Crystals that contain selenium and their computed band gap and effective electron mass

The table below lists 6 crystals that contain selenium together with their band gap and effective electron mass, all of which were calculated with PBE+U in VASP. It should be kept in mind that the geometries come from a prior relaxation with r2SCAN.

\begin{tabular}{lrrr}
\hline
crystal & structure & band gap (eV) & electron mass (mₑ) \\
\hline
CaGa2Se4 & I-4 & 2.305 & 0.240 \\
ZnGa2Se4 & I-4 & 1.616 & 0.145 \\
Ga2CdSe4 & I-4 & 1.460 & 0.142 \\
Mg3Zn2HgSe2S4 & Cm & 1.373 & 0.187 \\
Ga2HgSe4 & I-4 & 0.996 & 0.114 \\
Zn2Cd3Se2S3 & R3m & 0.829 & 0.118 \\
\hline
\end{tabular}

CaGa2Se4 stands out with an effective electron mass of 0.240 mₑ, the largest in the table, while the effective electron mass of Ga2HgSe4, at 0.114 mₑ, is the smallest. If we order the crystals by band gap, we see that those with a larger band gap mostly also have a larger effective electron mass, though not in every case. ZnGa2Se4 and Mg3Zn2HgSe2S4 run against this tendency. ZnGa2Se4 has the larger band gap (1.616 eV against 1.373 eV), while its effective electron mass of 0.145 mₑ is smaller than the 0.187 mₑ of Mg3Zn2HgSe2S4.